### Computed volume per atom, transverse speed of sound, Young's modulus and Poisson's ratio of some crystals of three elements

The table collects calculated volume per atom, transverse speed of sound, Young's modulus and Poisson's ratio for 6 crystals of three elements. The method was PBE, and the program SIESTA 5.4.2.

```
crystal      structure  volume per atom (Å³)  transverse speed of sound (km/s)  Young's modulus (GPa)  Poisson's ratio
ZnSiSb2            R3m                  29.4                             1.937                  47.55            0.329
BaCd2Sb2         P-3m1                  32.7                             1.545                  39.37            0.342
ZnCdTe2         Pmc2_1                  32.4                             1.742                  44.82            0.330
TaVN2            P-6m2                   9.9                             4.663                 571.78            0.208
ZrPdSn    half-Heusler                  21.9                             2.609                 141.71            0.300
ZnCdO2          P4/mmm                  12.1                             2.885                 161.50            0.328
```

No crystal in the table exceeds BaCd2Sb2 in volume per atom, which reaches 32.7 Å³ there, and none falls below TaVN2, at 9.9 Å³. Here Young's modulus and volume per atom put the crystals in exactly opposite orders, without a single exception.

It should be remembered that PBE generally gives slightly larger volumes than measurement, and hence slightly lower densities.